Crystals of space group P6/mmm, with calculated density and volume per atom

Calculations with LDA in Quantum ESPRESSO 7.5 gave the density and volume per atom of the 6 crystals of space group P6/mmm listed here. The mean atomic mass was not a calculated result. It followed directly from the chemical formula.

| crystal | mean atomic mass (u) | density (g/cm³) | volume per atom (Å³) |
|---|---|---|---|
| FePb | 131.5 | 11.974 | 18.24 |
| FeGe | 64.2 | 7.989 | 13.35 |
| FeSi | 42.0 | 5.670 | 12.29 |
| HfBe5 | 37.3 | 6.396 | 9.67 |
| FeSn | 87.3 | 8.815 | 16.44 |
| LaPd5 | 111.8 | 10.602 | 17.52 |

No crystal in the table exceeded FePb in volume per atom, which came to 18.24 Å³, and none fell below HfBe5, at 9.67 Å³. Sorting by volume per atom and sorting by mean atomic mass gave identical orders for all crystals in the table. The volume per atom increased at every step along FeSi 12.29 Å³, FeGe 13.35 Å³, FeSn 16.44 Å³, FePb 18.24 Å³, in which only one element changed, moving down its group.